The values in this table were calculated, not taken from elsewhere: minimum direct gap, maximum zone-centre phonon frequency without LO shift and minimum optical phonon frequency for 8 crystals of four elements, from PBEsol runs in Quantum ESPRESSO.

| crystal | structure | minimum direct gap (eV) | max. phonon at Γ, no LO shift (cm⁻¹) | min. optical phonon at Γ (cm⁻¹) |
|---|---|---|---|---|
| MgZn3TeS3 | P3m1 | 0.301 | 362 | 42 |
| MgZrTlIr | F-43m | 1.069 | 282 | 118 |
| Al2Ga2As3P | P-4m2 | 1.111 | 417 | 69 |
| YGa2InN4 | P-42m | 1.342 | 642 | 128 |
| AlGa2InP4 | P-42m | 1.367 | 422 | 78 |
| AlInCu2O4 | R-3m | 1.373 | 752 | 51 |
| CuTeCN | R3m | 1.518 | 2176 | 114 |
| BaTiB2O6 | R-3 | 2.615 | 1216 | 86 |

- There was a general tendency for a higher maximum zone-centre phonon frequency without LO shift to go with a larger minimum direct gap.
- MgZn3TeS3 and MgZrTlIr did not fit this. The maximum zone-centre phonon frequency without LO shift of MgZn3TeS3 was higher (362 cm⁻¹ against 282 cm⁻¹), but its minimum direct gap was smaller, 0.301 eV against 1.069 eV.
- The minimum direct gap ranged from 0.301 eV for MgZn3TeS3 up to 2.615 eV for BaTiB2O6.